**Crystals that contain tungsten, calculated volume per atom, density and maximum atomic spin moment**

The table lists the volume per atom, density and maximum atomic spin moment of 6 crystals that contain tungsten, as calculated with PBEsol in the unnamed plane-wave code.

```
crystal          volume per atom (Å³)  density (g/cm³)  max. spin moment of an atom (μB)
Nb3Co6CuW3 (Cm)                12.899           12.352                             0.066
RuWO5 (P4/mmm)                 17.057            5.075                             0.555
HfVW2Si4 (Pm)                  14.446           10.194                             0.558
VWO4 (Pmn2_1)                  11.162            7.408                             1.148
HfV2WO8 (Cmm2)                 10.852            7.551                             1.311
Hf2VWO8 (Cmmm)                 11.698            8.514                             1.691
```

A tendency can be seen for the maximum atomic spin moment to be smaller in crystals whose volume per atom is larger. This does not hold for every pair. RuWO5 has a larger volume per atom than Nb3Co6CuW3 (17.057 Å³ against 12.899 Å³), but a larger maximum atomic spin moment (0.555 μB against 0.066 μB).